Here are 18 films that contain iron with their surface energy, work function, density of states near the Fermi level and maximum atomic spin moment, calculated with PBE using VASP.

```
crystal	crystal structure	film	surface energy (J/m²)	work function (eV)	DOS within 0.2 eV of the Fermi level (states/eV per atom)	max. spin moment of an atom (μB)
Fe4Ni(110)	I4/m	4.5 Å	2.6	4.029	1.30	2.91
FeCo(11-20)	R-3m	6.4 Å	2.3	4.233	1.29	2.92
Fe2Co(110)	Cmme	3.5 Å	2.4	4.284	0.99	2.81
FeCu4(10-11)	R-3m	6.6 Å	1.6	4.453	0.54	2.74
Fe2CoAg(110)	Pmmm	4.3 Å	1.5	4.471	1.10	2.85
FeNi(010)	Cmmm	10.8 Å	2.2	4.591	0.83	2.95
TiFeS2(10-10)	P-3m1	8.7 Å	0.6	4.604	0.83	2.59
MnFeCoNi(110)	P4mm	8.2 Å	2.0	4.652	0.71	3.67
Fe2CoRh(001)	Cmcm	4.1 Å	2.0	4.676	0.71	3.03
MnGaFePt(110)	F-43m	8.5 Å	1.6	4.679	1.01	3.64
AlFeCo2(110)	P4/mmm	4.0 Å	2.1	4.712	1.15	2.75
Fe3Si(110)	Fm-3m	7.9 Å	2.2	4.732	0.93	2.63
Fe3Co2Ni(11-20)	P-3m1	4.0 Å	2.0	4.742	0.79	2.93
FeNiB2(100)	I-4m2	7.4 Å	2.8	4.894	0.57	1.82
FeNi3(100)	Pmmn	4.1 Å	2.0	4.920	1.29	2.97
FeCoB2(100)	Pmn2_1	9.0 Å	3.0	5.003	0.61	2.08
Fe3Re(0001)	P6_3/mmc	8.1 Å	2.8	5.186	1.18	1.64
FeAuSe2(11-20)	R3m	4.1 Å	0.1	5.332	1.10	3.25
```

The highest density of states near the Fermi level belongs to Fe4Ni(110) (1.30 states/eV per atom), while FeCu4(10-11) has the lowest (0.54 states/eV per atom). I can't see any clear relation between the density of states near the Fermi level and the maximum atomic spin moment in this table.